I ran HSE06@PBE calculations in GPAW 26.7.0 for 10 films that contain antimony, and the table gives the resulting ionisation energy and minimum direct gap. The geometries came from an earlier relaxation with r2SCAN.

| crystal | crystal structure | film | ionisation energy (eV) | minimum direct gap (eV) |
|---|---|---|---|---|
| Na3SbS4(001) | I-43m | 14.2 Å | 6.9 | 3.140 |
| Al4GaSb4As(010) | Cm | 4.3 Å | 5.5 | 2.084 |
| Al2SbP(11-20) | P3m1 | 6.1 Å | 5.5 | 1.540 |
| AlGaSbAs(11-20) | P3m1 | 6.3 Å | 5.4 | 1.490 |
| Ga6Sb2AsP3(100) | C2 | 12.3 Å | 5.2 | 1.436 |
| AlIn2Sb3(100) | I-4m2 | 9.2 Å | 4.9 | 1.361 |
| Sb2O3(001) | Pccn | 5.4 Å | 6.5 | 1.355 |
| Al3Ga3Sb2As4(010) | Cm | 18.8 Å | 5.0 | 1.326 |
| ZnSb(001) | Pbca | 12.1 Å | 4.8 | 1.095 |
| Ga3Sb2P(010) | Imm2 | 18.7 Å | 4.8 | 0.916 |

There was a general tendency for a higher ionisation energy to go with a larger minimum direct gap. Sb2O3(001) and AlGaSbAs(11-20) did not fit this. The ionisation energy of Sb2O3(001) was higher (6.5 eV against 5.4 eV), but its minimum direct gap was smaller, 1.355 eV against 1.490 eV.